Table of work function and density of states near the Fermi level: films with (001) faces

The table lists work function and density of states near the Fermi level for 8 films with (001) faces, calculated with WC in SIESTA.

| crystal | crystal structure | film | work function (eV) | DOS within 0.2 eV of the Fermi level (states/eV per atom) |
|---|---|---|---|---|
| ZrHfAg(001) | – | 12 Å, Hf at the surface | 3.39 | 1.5 |
| FeCo(001) | Cmme | 7.9 Å | 4.63 | 1.3 |
| VNi2(001) | Immm | 11.3 Å | 4.46 | 1.2 |
| AgW2(001) | Fmmm | 13.9 Å | 5.51 | 0.8 |
| Al2CoNi(001) | P2_1 | 13.7 Å | 4.33 | 0.7 |
| PdSi(001) | Pnma | 6.2 Å | 4.50 | 0.5 |
| Cu3AgPt(001) | – | 13 Å, Ag at the surface | 4.08 | 0.4 |
| MoO2(001) | P4_2/mnm | 6.7 Å | 3.84 | 0.2 |

The largest work function belongs to AgW2(001) (5.51 eV), the smallest to ZrHfAg(001) (3.39 eV). In this table, density of states near the Fermi level and work function show no clear relation.